For 6 crystals of space group R32, the formation energy and maximum atomic spin moment were calculated with PBEsol, using GPAW 26.7.0. The values are given in the table below.

```
crystal    formation energy (eV/atom)  max. spin moment of an atom (μB)
SrHfFe2O6                       -2.13                             2.570
V2Al3As3                        -0.06                             1.021
CoSnO3                          -1.22                             2.531
V2Ga3As3                        -0.04                             0.684
V2In3As3                         0.17                             1.825
CrFeO3                          -1.61                             3.493
```

The maximum atomic spin moment ranges from 0.684 μB for V2Ga3As3 to 3.493 μB for CrFeO3. For most entries, a higher formation energy is accompanied by a smaller maximum atomic spin moment. V2In3As3 and V2Al3As3 run against this tendency. Although V2In3As3 has the higher formation energy (0.17 eV/atom, compared with -0.06 eV/atom for V2Al3As3), its maximum atomic spin moment of 1.825 μB is larger than the 1.021 μB of V2Al3As3. Along V2Al3As3 1.021 μB, V2Ga3As3 0.684 μB, V2In3As3 1.825 μB, where only one element moves down its group, the maximum atomic spin moment does not follow a single direction.